Values of volume per atom and density for crystals that contain palladium

Here 16 crystals that contain palladium are listed with volume per atom and density. These values were calculated in VASP 6.6.1 with r2SCAN. The column of mean atomic mass needs no calculation. The formula fixes it.

```
crystal        structure  mean atomic mass (u)  volume per atom (Å³)  density (g/cm³)
PdBiTe             P2_13                   148                  25.4             9.66
Nb2Pd3Te8           Pbam                   117                  28.1             6.93
TiAuPd              Cmme                   117                  16.1            12.10
Sr2Au3PdGe4   I2_12_12_1                   116                  21.0             9.18
In3Pd12Pb          Im-3m                   114                  16.3            11.65
InPd6BBi             P-6                   108                  15.9            11.31
Ni2Pd2Pt2Si3        Amm2                    89                  13.5            11.00
La2Pd4AsP3          Amm2                    87                  18.1             7.97
Pd4SiGe3            I4mm                    84                  15.4             9.07
NiPd             WC type                    83                  13.1            10.46
CoPdGe2           Pmc2_1                    78                  14.4             8.94
Ni2Pd5Si2Ge2        P3m1                    77                  14.8             8.65
SrPd2Si2          I4/mmm                    71                  18.5             6.39
NiPd7B4               Cm                    71                  12.4             9.47
MnCoNiPd            Pmm2                    70                  12.9             8.99
Co2NiPdSi8          C2/m                    42                  13.3             5.28
```

Crystals with a higher mean atomic mass mostly have a larger volume per atom as well. The rule has exceptions. Compare Ni2Pd2Pt2Si3 with SrPd2Si2. The mean atomic mass of Ni2Pd2Pt2Si3 is higher: 89 u against 71 u. The volume per atom of Ni2Pd2Pt2Si3 is smaller: 13.5 Å³ against 18.5 Å³.

In the table, 6 crystals contain nickel. Their mean volume per atom is 13.3 Å³, against 18.9 Å³ for the rest. At 28.1 Å³, Nb2Pd3Te8 has the largest volume per atom in the table. At the other end stands NiPd7B4, with 12.4 Å³. The crystals Nb2Pd3Te8 and Sr2Au3PdGe4 have nearly the same mean atomic mass, 117 u and 116 u. Their volume per atom differs clearly, with 28.1 Å³ for Nb2Pd3Te8 and 21.0 Å³ for Sr2Au3PdGe4.